Here are 13 films with (010) faces that contain germanium with their work function, surface energy and mean nearest-neighbour distance. These values come from PBEsol calculations run in the unnamed code.

```
crystal	crystal structure	film	work function (eV)	surface energy (J/m²)	mean nearest-neighbour distance (Å)
Zr2SiGe(010)	Pmn2_1	7.0 Å	2.796	2.26	2.59
Th2SiGe(010)	Pmc2_1	17.6 Å	3.469	1.57	2.85
HfTiGe2(010)	P2_1/m	5.7 Å	3.949	1.71	2.57
SiGe2Pb(010)	Pmn2_1	8.5 Å	3.973	0.63	2.45
PdPtSiGe(010)	Pmc2_1	18.3 Å	4.312	1.75	2.44
NiPdGe2(010)	Pmc2_1	18.0 Å	4.377	1.72	2.40
Ge2BiSbTe5(010)	Cm	9.1 Å	4.613	0.27	2.80
Ni4SiGe(010)	Pmn2_1	10.0 Å	4.673	2.17	2.30
Cu2GeTe3(010)	Imm2	6.3 Å	4.756	0.39	2.50
NiPtSiGe(010)	P2_1/m	5.3 Å	4.787	1.67	2.31
PtGe(010)	Pnma	7.4 Å	4.791	1.39	2.46
Cu2GeS3(010)	Imm2	16.5 Å	4.817	0.39	2.22
CoGe(010)	C2/m	9.3 Å	4.912	1.84	2.34
```

The mean nearest-neighbour distance ranges from 2.22 Å for Cu2GeS3(010) up to 2.85 Å for Th2SiGe(010). As a rough rule, crystals with a larger mean nearest-neighbour distance here tend to have a smaller work function, though not in every case. Compare Ge2BiSbTe5(010) with SiGe2Pb(010). Although Ge2BiSbTe5(010) has the larger mean nearest-neighbour distance, 2.80 Å against 2.45 Å, its work function of 4.613 eV is larger than that of SiGe2Pb(010), 3.973 eV. Zr2SiGe(010) and HfTiGe2(010) have nearly the same mean nearest-neighbour distance (2.59 Å and 2.57 Å), but their work function differs clearly: 2.796 eV against 3.949 eV.